Results for crystals of space group I-42d: density, volume per atom and maximum zone-centre phonon frequency without LO shift

For 18 crystals of space group I-42d, the density, volume per atom and maximum zone-centre phonon frequency without LO shift come from calculations with MACE-MPA-0 in MACE 0.3.16. The table collects them.

| crystal | density (g/cm³) | volume per atom (Å³) | max. phonon at Γ, no LO shift (cm⁻¹) |
|---|---|---|---|
| InCuSe2 | 5.49 | 25.43 | 198 |
| KInSe2 | 3.78 | 34.29 | 206 |
| GaAgSe2 | 5.39 | 25.85 | 215 |
| CuSnAs2 | 5.55 | 24.82 | 228 |
| CdGeAs2 | 5.28 | 26.33 | 232 |
| In2AsP | 4.97 | 28.02 | 308 |
| CdGeP2 | 4.42 | 23.20 | 321 |
| MgSnP2 | 3.38 | 25.16 | 343 |
| GeS2 | 2.99 | 25.34 | 351 |
| AuBS2 | 6.93 | 16.28 | 471 |
| Al2TeC | 4.28 | 18.76 | 546 |
| B2TeC | 5.63 | 11.89 | 659 |
| TiZnN2 | 4.76 | 12.31 | 720 |
| MgTiN2 | 3.26 | 12.77 | 742 |
| TiCdN2 | 5.54 | 14.11 | 747 |
| BeGeN2 | 4.81 | 9.46 | 749 |
| AgBO2 | 6.56 | 9.53 | 938 |
| SiO2 | 2.11 | 15.80 | 1092 |

Crystals with a higher maximum zone-centre phonon frequency without LO shift mostly have a smaller volume per atom. SiO2 and B2TeC go against this. SiO2 has a higher maximum zone-centre phonon frequency without LO shift (1092 cm⁻¹ against 659 cm⁻¹), yet its volume per atom is larger (15.80 Å³ against 11.89 Å³). The 3 crystals that contain selenium have a mean maximum zone-centre phonon frequency without LO shift of 206 cm⁻¹. The others have a mean of 563 cm⁻¹. Of all crystals in the table, SiO2 has the highest maximum zone-centre phonon frequency without LO shift and InCuSe2 the lowest.